Change in volume per atom, distance to the site's neighbours and substitution energy of point defects in crystals that contain selenium

For 9 point defects in crystals that contain selenium, change in volume per atom, distance to the site's neighbours and substitution energy were computed at the r2SCAN+rVV10 level with VASP 6.6.1, as listed below.

| crystal | crystal structure | defect | change in volume (%) | mean distance to neighbours (Å) | substitution energy (eV) |
|---|---|---|---|---|---|
| GeSe | Pnma | Zn-doped, cell of 32 atoms | 0.895 | 2.3761 | -0.43 |
| Ga2SeS | P-6m2 | Cl-doped, cell of 32 atoms | 0.499 | 2.6389 | 1.05 |
| WSe2 | P6_3/mmc | Fe-doped, cell of 24 atoms | -0.131 | 2.4781 | 2.27 |
| TiMoTe2Se2 | P3m1 | As-doped, cell of 24 atoms | -0.751 | 2.4953 | 1.69 |
| ZrSe2 | CdI2 type | Ge-doped, cell of 27 atoms | -1.137 | 2.7953 | 3.91 |
| SnSeS | P3m1 | Mo-doped, cell of 24 atoms | -1.824 | 2.4554 | 0.28 |
| PtSnSe4 | P-3m1 | W-doped, cell of 24 atoms | -3.487 | 2.5390 | 0.75 |
| PtSe2 | CdI2 type | Ru-doped, cell of 27 atoms | -3.556 | 2.4838 | 0.56 |
| SnSe2 | CdI2 type | Li-doped, cell of 27 atoms | -5.838 | 2.7182 | 1.76 |

Where the substitution energy is higher, the distance to the site's neighbours is usually larger too. Fe-doped WSe2 and Cl-doped Ga2SeS go against this: Fe-doped WSe2 has the higher substitution energy (2.27 eV against 1.05 eV), yet its distance to the site's neighbours is smaller, 2.4781 Å against 2.6389 Å. The distance to the site's neighbours is largest for Ge-doped ZrSe2 at 2.7953 Å and smallest for Zn-doped GeSe at 2.3761 Å.

The defects carry no charge. Each energy assumes atoms are exchanged with the pure elements.